This table gives calculated band gaps for 16 crystals that contain tellurium. The method is PBE+D3, and the program is Quantum ESPRESSO. The structures used here come from an earlier relaxation with PBEsol. The column of mean atomic masses is derived from the formulas rather than computed.

```
crystal	structure	band gap (eV)	mean atomic mass (u)
Hg5TeSe2S2	R3m	0.00	135
Cd2TeSe	R3m	0.25	108
Cd2TeSe	Pmc2_1	0.60	108
InCuTe2	R-3m	0.00	108
MgCd2Te3	Imm2	1.29	105
MgZn2Te3	P3m1	1.45	90
InAuTe2	R-3m	0.00	142
ZnCdTe2	R3m	0.80	108
Hg2TeS	P3m1	0.00	140
CdTe	zinc blende	0.74	120
AgInTe2	R-3m	0.00	119
MgTe	wurtzite	2.49	76
Ag2Te	I4/mmm	0.00	114
Cd2TeSe	P-4m2	0.51	108
CdHgTeSe	R3m	0.00	130
ZnCdTe2	P3m1	0.83	108
```

In general, the mean atomic mass is lower where the band gap is larger, though not in every case. The tendency does not hold for CdTe and InCuTe2. The band gap of CdTe is larger (0.74 eV against 0.00 eV), but its mean atomic mass is higher (120 u against 108 u). Among the 3 crystals that contain magnesium, the mean band gap is 1.74 eV. The other crystals give a mean of 0.29 eV. PBE+D3 usually underestimates band gaps compared with measurement.